Listed below are the elastic constant C12 and volume per atom of 19 crystals of space group R3 that contain germanium. All values are calculated, with PET-OMat-S as the method and UPET 0.3.1 as the program.

| crystal | C12 (GPa) | volume per atom (Å³) |
|---|---|---|
| Si6Ge7Sn | 36 | 22.9 |
| SiGe | 44 | 21.9 |
| Ge7C5 | 63 | 14.1 |
| Co3MoSi3Ge | 110 | 12.5 |
| Pd4Si3Ge | 112 | 15.0 |
| Fe4Si3Ge | 115 | 11.4 |
| Cd2GePbO6 | 115 | 12.7 |
| Ru4Ge3C | 119 | 13.8 |
| FeCo3Si3Ge | 122 | 11.3 |
| Co3NiSi3Ge | 129 | 11.4 |
| Co3RuSi3Ge | 130 | 11.9 |
| Ni4Si3Ge | 131 | 11.9 |
| Mg2SiGeO6 | 132 | 9.6 |
| Co3PdSi3Ge | 133 | 12.1 |
| Mg2WGeO6 | 134 | 11.6 |
| Ni3PtGe4 | 137 | 14.1 |
| Co3IrSi3Ge | 147 | 12.0 |
| Os4Si3Ge | 151 | 14.1 |
| Ti4Si3Ge | 187 | 15.5 |

For these crystals, volume per atom and elastic constant C12 appear to vary independently of each other. Among all entries, the elastic constant C12 is highest for Ti4Si3Ge, with 187 GPa, and lowest for Si6Ge7Sn, with 36 GPa.